This memo collects calculated mean nearest-neighbour distance and degree of spin polarisation near the Fermi level for 8 crystals of space group Pmmm. The calculations were run with PBEsol in Quantum ESPRESSO.

```
crystal      mean nearest-neighbour distance (Å)  degree of spin polarisation (%)
Co2PdPt                                   2.6146                            69.17
CoNi2Pt                                   2.4613                            67.79
Co3Cu2Ru                                  2.4257                            47.24
Fe2CoNi2Pt3                               2.5627                            40.48
Mn2AlCu                                   2.5648                            35.89
TaAlCoRu                                  2.5950                            35.62
Mn4AlGa3                                  2.5971                            28.04
FeCoNi2                                   2.4421                             9.82
```

At the upper end of the mean nearest-neighbour distance values is Co2PdPt, with 2.6146 Å. At the lower end is Co3Cu2Ru, with 2.4257 Å. Knowing the mean nearest-neighbour distance of a crystal in this table says little about its degree of spin polarisation near the Fermi level.